## On the volume per atom and density of crystals of space group R-3m

In this table you will find 13 crystals of space group R-3m. I computed their volume per atom and density with PBE, running VASP 6.6.1. Unlike the other values, the mean atomic mass follows from the chemical formula and not from the calculations. With PBE, volumes tend to come out slightly larger than measured ones, which makes the densities slightly too low.

```json
[
  {"crystal": "NaBeH2", "volume per atom (Å³)": 12.4, "density (g/cm³)": 1.14, "mean atomic mass (u)": 9},
  {"crystal": "Zn2H3", "volume per atom (Å³)": 10.3, "density (g/cm³)": 4.30, "mean atomic mass (u)": 27},
  {"crystal": "NaAs3H4", "volume per atom (Å³)": 14.1, "density (g/cm³)": 3.70, "mean atomic mass (u)": 31},
  {"crystal": "SrTi2O4", "volume per atom (Å³)": 12.2, "density (g/cm³)": 4.82, "mean atomic mass (u)": 35},
  {"crystal": "Be3As2", "volume per atom (Å³)": 13.8, "density (g/cm³)": 4.27, "mean atomic mass (u)": 35},
  {"crystal": "CsLi3P2", "volume per atom (Å³)": 28.6, "density (g/cm³)": 2.08, "mean atomic mass (u)": 36},
  {"crystal": "PrScO", "volume per atom (Å³)": 24.4, "density (g/cm³)": 4.58, "mean atomic mass (u)": 67},
  {"crystal": "Ga3As", "volume per atom (Å³)": 19.9, "density (g/cm³)": 5.93, "mean atomic mass (u)": 71},
  {"crystal": "AuW2N3", "volume per atom (Å³)": 17.5, "density (g/cm³)": 9.61, "mean atomic mass (u)": 101},
  {"crystal": "Sn5As", "volume per atom (Å³)": 31.1, "density (g/cm³)": 5.95, "mean atomic mass (u)": 111},
  {"crystal": "Tl2Cu2GeTe", "volume per atom (Å³)": 24.0, "density (g/cm³)": 8.48, "mean atomic mass (u)": 123},
  {"crystal": "SrHfSn3", "volume per atom (Å³)": 33.6, "density (g/cm³)": 6.15, "mean atomic mass (u)": 124},
  {"crystal": "Ta6Mo", "volume per atom (Å³)": 17.9, "density (g/cm³)": 15.66, "mean atomic mass (u)": 169}
]
```

I find the largest volume per atom for SrHfSn3, at 33.6 Å³, and the smallest for Zn2H3, at 10.3 Å³. On the whole, crystals with a higher mean atomic mass also have a larger volume per atom, though the rule is not strict. I would point to Ta6Mo and CsLi3P2 as a case that goes against this. Although Ta6Mo has the higher mean atomic mass (169 u, compared with 36 u), its volume per atom (17.9 Å³) is smaller than that of CsLi3P2 (28.6 Å³). AuW2N3 and PrScO break the tendency too. I get a higher mean atomic mass for AuW2N3 (101 u, compared with 67 u for PrScO), but the volume per atom of AuW2N3 is smaller, at 17.5 Å³ compared with 24.4 Å³. With 123 u and 124 u, Tl2Cu2GeTe and SrHfSn3 are almost equal in mean atomic mass. Their volume per atom, however, is 24.0 Å³ and 33.6 Å³.